Calculated values of formation energy and density for 9 crystals that contain tin follow. Method: HSE06, program: unnamed code.

| crystal | structure | formation energy (eV/atom) | density (g/cm³) |
|---|---|---|---|
| ZrSnO4 | I4_1/a | -2.56 | 6.67 |
| SnPb3Te4 | Pm-3m | -0.41 | 7.64 |
| Sn3PbTe4 | Pm-3m | -0.31 | 6.81 |
| InSn | NiAs type | 0.14 | 6.67 |
| ZrSnO4 | Pmma | -2.61 | 6.11 |
| Zr4TiSn3O16 | Pmm2 | -2.78 | 5.81 |
| GeSn3 | I-42d | 0.18 | 7.08 |
| Zr4Ti3SnO16 | Pmm2 | -3.13 | 5.19 |
| InAu2Sn | P-6m2 | -0.20 | 11.57 |

As a rule, the entries with higher densities also show higher formation energies. Compare SnPb3Te4 with InSn: density 7.64 g/cm³ and 6.67 g/cm³, formation energy -0.41 eV/atom and 0.14 eV/atom. Here the higher density comes with the lower formation energy. Of all entries, InAu2Sn reaches the highest density (11.57 g/cm³), while Zr4Ti3SnO16 has the lowest (5.19 g/cm³).